# Crystals of space group P4/mmm that contain tungsten: formation energy and longitudinal speed of sound

For 17 crystals of space group P4/mmm that contain tungsten, the formation energy and longitudinal speed of sound were calculated with MACE-MPA-0, using MACE 0.3.16. The results are given in the following table.

```
crystal,formation energy (eV/atom),longitudinal speed of sound (km/s)
CoPtW6,0.114,4.3
Co2AgW,0.470,4.9
Ta4WMo5,-0.168,5.5
TaWGe4,-0.063,5.2
TiCu2W,0.146,4.7
TaNb2WC4,-0.379,7.4
ZrRu2W,-0.144,4.9
TaVW2,-0.043,5.1
PtIrW6,0.019,4.4
HfWC2,-0.416,6.5
TiTaW2,-0.010,4.4
TaAl5CuW,-0.161,5.8
Ta2RuW,-0.290,5.2
PtRhW6,0.052,4.5
Nb3W,-0.014,4.7
NbWMo2,-0.095,6.2
AlCo2W,-0.301,6.2
```

Among these crystals the formation energy is highest for Co2AgW (0.470 eV/atom) and lowest for HfWC2 (-0.416 eV/atom). In general, the longitudinal speed of sound is lower where the formation energy is higher. Co2AgW and TiTaW2 do not follow the tendency. The formation energy is 0.470 eV/atom for Co2AgW and -0.010 eV/atom for TiTaW2, so higher for Co2AgW, while the longitudinal speed of sound of Co2AgW (4.9 km/s) is higher than that of TiTaW2 (4.4 km/s). The mean formation energy is 0.094 eV/atom among the 3 crystals that contain cobalt and -0.112 eV/atom among the remainder.